Survey of point defects in crystals that contain germanium: defect formation energy, outward shift of the neighbours and maximum shift of a host atom

For 12 point defects in crystals that contain germanium, the defect formation energy, outward shift of the neighbours and maximum shift of a host atom were calculated with MACE-MPA-0, using MACE. The table collects the results.

| crystal | crystal structure | defect | defect formation energy (eV) | mean outward shift of neighbours (Å) | max. shift of a host atom (Å) |
|---|---|---|---|---|---|
| SiGeSn2O8 | Cmmm | O vacancy (next to 1 Si), cell of 23 atoms | 3.9 | 0.177 | 0.2 |
| Ge2N2O | Cmc2_1 | O vacancy, cell of 29 atoms | 3.7 | -0.250 | 0.3 |
| Ge2SiN4 | Cc | Ge-on-Si antisite, cell of 28 atoms | 2.2 | 0.097 | 0.1 |
| YTiGe | P4/nmm | Y vacancy, cell of 23 atoms | 2.8 | 0.009 | 0.1 |
| Si3Ge3N8 | P-6 | Si-on-Ge antisite, cell of 28 atoms | -2.4 | -0.083 | 0.1 |
| Si2Ge | C2/m | Si vacancy (next to 2 Ge and 2 Si), cell of 35 atoms | 2.3 | -0.270 | 0.3 |
| SiGe7 | P-43m | Ge vacancy (next to 4 Ge), cell of 63 atoms | 1.9 | -0.342 | 0.3 |
| Si9Ge3N16 | P1 | N vacancy (site 6 of 16), cell of 27 atoms | 3.5 | -0.092 | 0.3 |
| Co4Si3Ge | R3 | Si-on-Co antisite (next to 6 Co, 1 Ge and 6 Si), cell of 32 atoms | 2.9 | 0.021 | 0.2 |
| GeSb2Te4 | – | Te vacancy (next to 6 Sb), sheet, cell of 27 atoms | 1.3 | -0.115 | 0.3 |
| RuGe | P2_13 | Ru vacancy, cell of 31 atoms | 0.3 | -0.055 | 0.1 |
| SiGe3O8 | Immm | O vacancy (site 3 of 3), cell of 35 atoms | 4.6 | 0.046 | 0.1 |

Crystals with a larger maximum shift of a host atom mostly have a smaller outward shift of the neighbours. The tendency does not hold for the O vacancy in SiGeSn2O8 and the Y vacancy in YTiGe. The maximum shift of a host atom of the O vacancy in SiGeSn2O8 is larger (0.2 Å against 0.1 Å), but its outward shift of the neighbours is larger (0.177 Å against 0.009 Å). The Si-on-Co antisite in Co4Si3Ge and the Si-on-Ge antisite in Si3Ge3N8 also break the trend. The maximum shift of a host atom of the Si-on-Co antisite in Co4Si3Ge is larger (0.2 Å vs. 0.1 Å), but its outward shift of the neighbours is larger (0.021 Å vs. -0.083 Å). Of all entries, the O vacancy in SiGeSn2O8 shows the largest outward shift of the neighbours and the Ge vacancy in SiGe7 the smallest outward shift of the neighbours.

The energies below are for neutral defects, measured against the pure elements as the source and sink of atoms.